Below are calculated values of density and shear modulus for 9 crystals that contain cadmium. The calculations used PBEsol in VASP.

| crystal | structure | density (g/cm³) | shear modulus (GPa) |
|---|---|---|---|
| Mg2CdTe2Se | P3m1 | 4.399 | 13 |
| Cd4Te2SeS | Pmm2 | 5.612 | 15 |
| Mg3CdTeS3 | P3m1 | 3.331 | 15 |
| Zn2CdTe3 | P6_3mc | 5.782 | 19 |
| CdCoF4 | Cmmm | 5.146 | 27 |
| ZnCd2N2 | I4/mmm | 7.303 | 29 |
| LiCdPdSn | F-43m | 8.336 | 29 |
| Be4CdTe5 | I-4m2 | 5.384 | 31 |
| ZnCdRh4O8 | F-43m | 7.385 | 47 |

Where the shear modulus is higher, the density is mostly higher too. Compare CdCoF4 with Cd4Te2SeS. The shear modulus of CdCoF4 is higher, at 27 GPa versus 15 GPa. Its density, at 5.146 g/cm³ versus 5.612 g/cm³, is lower all the same.

Averaged over the 5 crystals that contain tellurium, the density is 4.902 g/cm³. Averaged over all others, it is 7.043 g/cm³. The highest density here is 8.336 g/cm³, for LiCdPdSn. The lowest is 3.331 g/cm³, for Mg3CdTeS3.